### Computed maximum shift of a host atom and defect formation energy for a set of point defects in crystals that contain nitrogen

This table lists 6 point defects in crystals that contain nitrogen together with their maximum shift of a host atom and defect formation energy, each computed with SevenNet-0 as implemented in SevenNet 0.13.0.

| crystal | crystal structure | defect | max. shift of a host atom (Å) | defect formation energy (eV) |
|---|---|---|---|---|
| Y2Sc3N5 | C2/m | Sc interstitial, cell of 31 atoms | 1.96 | 3.8 |
| ZrHfCrN3 | P3m1 | Cr-on-Zr antisite, cell of 36 atoms | 0.15 | 2.3 |
| Ti4C3N | R-3m | N-on-C antisite (site 1 of 2), cell of 32 atoms | 0.02 | −1.8 |
| Ge3N4 | P6_3/m | Cu interstitial, cell of 29 atoms | 0.22 | 2.3 |
| Al2Ga3N5 | Cm | Al-on-Ga antisite (site 3 of 3), cell of 30 atoms | 0.06 | −1.9 |
| ZrHf2CN2 | P-3m1 | O interstitial, cell of 25 atoms | 0.26 | −0.7 |

Values of the defect formation energy range from −1.9 eV for the Al-on-Ga antisite in Al2Ga3N5 to 3.8 eV for the Sc interstitial in Y2Sc3N5. In broad terms, the defect formation energy tends to be higher where the maximum shift of a host atom is larger. The O interstitial in ZrHf2CN2 and the Cr-on-Zr antisite in ZrHfCrN3 run counter to this tendency. The maximum shift of a host atom of the O interstitial in ZrHf2CN2 (0.26 Å) exceeds that of the Cr-on-Zr antisite in ZrHfCrN3 (0.15 Å), whereas the defect formation energy of the O interstitial in ZrHf2CN2 (−0.7 eV) is lower than that of the Cr-on-Zr antisite in ZrHfCrN3 (2.3 eV). The defects are neutral throughout, and the reported energies assume exchange of atoms with the pure elements.